The Young's modulus and formation energy of 13 crystals of four elements were calculated with PET-MAD-S 1.6 in UPET and are gathered in the table that follows.

```
crystal      structure  Young's modulus (GPa)  formation energy (eV/atom)
Sc2AlGaN4           Cm                 349.55                     -1.4620
ZrNb4C2N3          R3m                 306.54                     -1.1145
ScAl6InN8           Cm                 236.72                     -1.4123
LaScAlN3          P3m1                 212.35                     -1.4672
ScAl3Ga4P8        Fmm2                  91.81                     -0.6491
Al8Bi4As3P         R3m                  75.20                     -0.2295
Cd4Te2SeS         P2/m                  69.87                     -0.5219
SnPbTeS         P4/mmm                  58.84                     -0.4111
Zn3CdTe2Se2       Fmm2                  58.81                     -0.6925
Al2CuAgSe4         I-4                  58.80                     -0.7406
Sn4Te2SeS         P2/m                  58.79                     -0.3323
RbTi2PC           P4mm                  43.19                     -0.5535
K3NaAl2In2       P-4m2                  23.85                      0.0198
```

The highest Young's modulus in the set belongs to Sc2AlGaN4 (349.55 GPa), and the lowest belongs to K3NaAl2In2 (23.85 GPa). Crystals with a higher Young's modulus tend to have a lower formation energy, though the trend is not strict. Not every pair follows it, however. For Al8Bi4As3P the Young's modulus is 75.20 GPa and for Al2CuAgSe4 it is 58.80 GPa, so Al8Bi4As3P has the higher Young's modulus, but its formation energy of -0.2295 eV/atom is higher than the -0.7406 eV/atom found for Al2CuAgSe4. The 4 crystals that contain nitrogen have a mean Young's modulus of 276.29 GPa, while the remaining ones average 59.91 GPa.